**Table of lattice parameter a, band gap and formation energy for crystals of space group P-43m**

For each of 8 crystals of space group P-43m, the following table gives the lattice parameter a, band gap and formation energy as calculated with PW91 in VASP.

```
crystal,a (Å),band gap (eV),formation energy (eV/atom)
Ge3Sn4C,5.944,0.0,0.35
In7Ag4Sn,6.727,0.0,-0.03
GeSn4C3,5.389,0.0,0.78
In7Au4Sn,6.702,0.0,-0.24
Si7Ge,5.503,0.4,0.01
Li3GaPbTe4,6.601,0.5,-0.53
Na3LiI4,6.980,3.9,-1.35
Na3LiBr4,6.434,4.3,-1.63
```

- Splitting the table into the 3 crystals that contain lithium and the rest gives mean values of band gap of 2.9 eV and 0.1 eV, respectively.
- In most cases, a larger band gap goes together with a lower formation energy.
- An exception is Si7Ge: its band gap (0.4 eV) is larger than that of In7Au4Sn (0.0 eV), yet its formation energy, 0.01 eV/atom, is higher than that of In7Au4Sn (−0.24 eV/atom).